The table lists the Poisson's ratio, bulk modulus, longitudinal speed of sound and minimum direct gap of 10 crystals that contain fluorine. All values were calculated with PBE in the unnamed plane-wave code.

\begin{tabular}{lrrrrr}
\hline
crystal & structure & Poisson's ratio & bulk modulus (GPa) & longitudinal speed of sound (km/s) & minimum direct gap (eV) \\
\hline
NiF2 & rutile & 0.333 & 108 & 5.9 & 1.39 \\
FeF2 & rutile & 0.351 & 96 & 5.8 & 0.42 \\
MnF2 & rutile & 0.355 & 84 & 5.6 & 2.29 \\
Ca3PbF8 & P4/mmm & 0.309 & 74 & 5.1 & 4.73 \\
Li2TiF6 & P4\_2/mnm & 0.259 & 48 & 5.4 & 4.52 \\
Ba2Cd2BiAsF2 & P4mm & 0.281 & 39 & 3.1 & 0.48 \\
KF & rock salt & 0.259 & 29 & 4.6 & 5.96 \\
CsF & rock salt & 0.301 & 21 & 2.8 & 5.57 \\
RbGaF4 & I-4m2 & 0.318 & 15 & 2.7 & 5.39 \\
CsTlSnF6 & P3m1 & 0.228 & 9 & 1.8 & 5.05 \\
\hline
\end{tabular}

The bulk modulus and the minimum direct gap tend to move in opposite directions. A higher bulk modulus is mostly found with a smaller minimum direct gap. One exception is KF compared with CsTlSnF6: KF has the higher bulk modulus of the two (29 GPa against 9 GPa), yet its minimum direct gap is larger (5.96 eV against 5.05 eV).

MnF2 and Ba2Cd2BiAsF2 form a further exception. Bulk modulus: 84 GPa for MnF2, 39 GPa for Ba2Cd2BiAsF2. So the higher bulk modulus belongs to MnF2. Minimum direct gap: 2.29 eV for MnF2, 0.48 eV for Ba2Cd2BiAsF2. Against the tendency, the minimum direct gap of MnF2 is larger. At the top of the range in minimum direct gap stands KF, with 5.96 eV. At the bottom stands FeF2, with 0.42 eV.